# Calculated extinction coefficient at 193 nm and onset of strong absorption for crystals that contain selenium

The table below lists extinction coefficient at 193 nm and onset of strong absorption for 13 crystals that contain selenium, calculated with rev-vdW-DF2 in VASP.

\begin{tabular}{lrrr}
\hline
crystal & structure & extinction coefficient at 193 nm & onset of absorption above 10 per μm (eV) \\
\hline
Se2C & Cmce & 0.3 & 2.18 \\
Bi3SbTe4Se2 & Pm & 1.0 & 1.05 \\
Bi2TeSe2 & R-3m & 1.1 & 1.11 \\
SbAs3Te4Se2 & Pm & 1.1 & 0.79 \\
Sc3SbTe4Se2 & Pm & 1.7 & 1.46 \\
Hg4Se3S & Cc & 1.7 & 1.62 \\
Hg4Se3S & P-1 & 1.7 & 1.95 \\
Hg4Se3S & Pm & 1.7 & 1.94 \\
Hg4Se3S & Cm & 1.7 & 1.94 \\
SnSe & Pnma & 1.8 & 1.27 \\
Ga3SbTe4Se2 & Pm & 2.1 & 0.90 \\
WSe2 & P6\_3/mmc & 2.4 & 1.82 \\
SiSe2 & CdI2 type & 2.8 & 1.84 \\
\hline
\end{tabular}

Sorting by onset of strong absorption does not bring the extinction coefficients at 193 nm into any recognisable order. The extinction coefficient at 193 nm is highest for SiSe2, with 2.8, and lowest for Se2C, with 0.3.